The table lists the volume per atom and density of 18 crystals of space group R3m, calculated with PBEsol in VASP. Mean atomic masses are taken from the chemical formula rather than from the calculations.

```
crystal      volume per atom (Å³)  mean atomic mass (u)  density (g/cm³)
Al2In3AsP4                   23.8                  59.7              4.2
NiPtTe2                      20.8                 127.2             10.2
TaRe3Te4S4                   21.6                 114.9              8.8
GaInO2                       16.0                  54.1              5.6
AgBiSe2                      29.8                 118.7              6.6
Ga5Sb2As3                    25.0                  81.7              5.4
ZnSiP2                       18.9                  38.9              3.4
GeTe                         26.2                 100.1              6.3
Sn4Te3Se                     30.4                 117.1              6.4
CuSiSbS                      21.4                  61.4              4.8
TaNb2Co7Mo3                  12.7                  82.1             10.7
Fe2Co2Ni                     10.7                  57.6              8.9
Bi3Sb                        33.3                 187.2              9.3
SnPbTe2                      32.9                 145.3              7.3
AlCdBiTe                     33.0                 119.0              6.0
In2AsN                       21.3                  79.6              6.2
Ga3In4Sb6As                  31.1                 105.3              5.6
Hf3Ga2PC4                    12.7                  75.4              9.9
```

In terms of volume per atom, Bi3Sb comes top with 33.3 Å³ and Fe2Co2Ni bottom with 10.7 Å³. Crystals with a higher mean atomic mass generally have a larger volume per atom as well, though not without exception.

NiPtTe2 does not follow this pattern: its mean atomic mass is higher than that of GeTe (127.2 u against 100.1 u), yet its volume per atom is smaller (20.8 Å³ against 26.2 Å³). Comparing TaNb2Co7Mo3 with Al2In3AsP4 gives a further exception. Although the mean atomic mass is higher for TaNb2Co7Mo3 (82.1 u) than for Al2In3AsP4 (59.7 u), the volume per atom of TaNb2Co7Mo3 (12.7 Å³) is smaller than that of Al2In3AsP4 (23.8 Å³). Some of the crystals here exist only on paper, and calculations of this sort cannot show which of them can be made.